# Crystals with the Heusler structure, calculated density of states near the Fermi level and Fermi velocity

I calculated the density of states near the Fermi level and Fermi velocity for 7 crystals with the Heusler structure with r2SCAN, using GPAW, and list the results below. Before these calculations, I relaxed all structures with PBE. I did not calculate the mean atomic mass. It follows from the chemical formula.

| crystal | mean atomic mass (u) | DOS within 0.2 eV of the Fermi level (states/eV per atom) | mean Fermi velocity (×10⁵ m/s) |
|---|---|---|---|
| LiZn2Ru | 60 | 0.44 | 5.33 |
| MnGaNi2 | 61 | 0.71 | 4.12 |
| LiAl2Ir | 63 | 0.37 | 7.98 |
| MnInNi2 | 72 | 0.72 | 4.30 |
| Mn2AlW | 80 | 0.84 | 2.44 |
| MnTlNi2 | 94 | 0.74 | 4.25 |
| TaZn2Ru | 103 | 0.40 | 5.24 |

I see a general tendency for the density of states near the Fermi level to decrease as the Fermi velocity increases. The tendency does not hold for LiZn2Ru and TaZn2Ru. Although LiZn2Ru has the higher Fermi velocity, 5.33 ×10⁵ m/s compared with 5.24 ×10⁵ m/s, its density of states near the Fermi level of 0.44 states/eV per atom is higher than the 0.40 states/eV per atom of TaZn2Ru. At the top end of density of states near the Fermi level is Mn2AlW with 0.84 states/eV per atom. At the bottom end is LiAl2Ir with 0.37 states/eV per atom.